## Calculated ionisation energy and minimum direct gap for films that contain antimony

For this comparison I took 6 films that contain antimony and calculated their ionisation energy and minimum direct gap with PBEsol+D3(BJ), using GPAW. The geometries were relaxed beforehand, using PBE.

| crystal | crystal structure | film | ionisation energy (eV) | minimum direct gap (eV) |
|---|---|---|---|---|
| Ga2InSb2As(11-20) | P3m1 | 8.8 Å | 4.756 | 0.7 |
| GaInSbAs(11-20) | R3m | 8.8 Å | 4.798 | 0.8 |
| GaInSb2(11-20) | P3m1 | 9.1 Å | 4.822 | 1.0 |
| In2SbAs(11-20) | P3m1 | 9.0 Å | 4.944 | 0.9 |
| BiSbSe3(100) | Pnma | 11.6 Å | 5.210 | 1.0 |
| Al2SbAs(11-20) | R3m | 4.2 Å | 5.426 | 1.8 |

Of all the crystals in the table, Al2SbAs(11-20) has the largest minimum direct gap, 1.8 eV. The smallest minimum direct gap, 0.7 eV, belongs to Ga2InSb2As(11-20). The ionisation energy and the minimum direct gap largely move in step: the higher the one, the larger the other, as a rule. In2SbAs(11-20) and GaInSb2(11-20) break the pattern. With 4.944 eV, In2SbAs(11-20) has the higher ionisation energy (against 4.822 eV for GaInSb2(11-20)), while its minimum direct gap of 0.9 eV is smaller than the 1.0 eV of GaInSb2(11-20). The 3 crystals that contain gallium average 0.8 eV in minimum direct gap. The remaining ones average 1.2 eV.